### Density, maximum zone-centre phonon frequency without LO shift, volume per atom and minimum optical phonon frequency for a set of crystals of two elements

We calculate the density, maximum zone-centre phonon frequency without LO shift, volume per atom and minimum optical phonon frequency of 9 crystals of two elements. We use PET-MAD-S 1.6+D3(BJ) and run the calculations in UPET 0.3.1. The table below shows the results.

```
crystal,structure,density (g/cm³),"max. phonon at Γ, no LO shift (cm⁻¹)",volume per atom (Å³),min. optical phonon at Γ (cm⁻¹)
SnO2,P4_2/nmc,7.4,746.9,11.32,-69.95
PtO,P4_2/mmc,13.9,691.3,12.62,148.77
P2S3,P-1,2.3,475.7,22.84,16.82
GeS2,P4_2/nmc,3.4,454.6,22.38,37.71
ZrS2,CdI2 type,3.8,324.5,22.72,174.24
RuAs2,Pnnm,8.3,312.8,16.64,131.56
PbS2,P4_2/nmc,5.7,307.5,26.41,39.17
CdSe,wurtzite,5.6,188.9,28.34,37.44
K2Se,antifluorite,2.4,130.2,36.49,124.13
```

Crystals with a larger volume per atom mostly have a lower maximum zone-centre phonon frequency without LO shift. RuAs2 has a volume per atom of 16.64 Å³ and a maximum zone-centre phonon frequency without LO shift of 312.8 cm⁻¹. P2S3 has a larger volume per atom, 22.84 Å³. Its maximum zone-centre phonon frequency without LO shift, 475.7 cm⁻¹, is nonetheless higher. This pair goes against the trend. The volume per atom ranges from 11.32 Å³ for SnO2 to 36.49 Å³ for K2Se. Read each negative number in this phonon table as an imaginary frequency. The structure with such a frequency is unstable in its present form.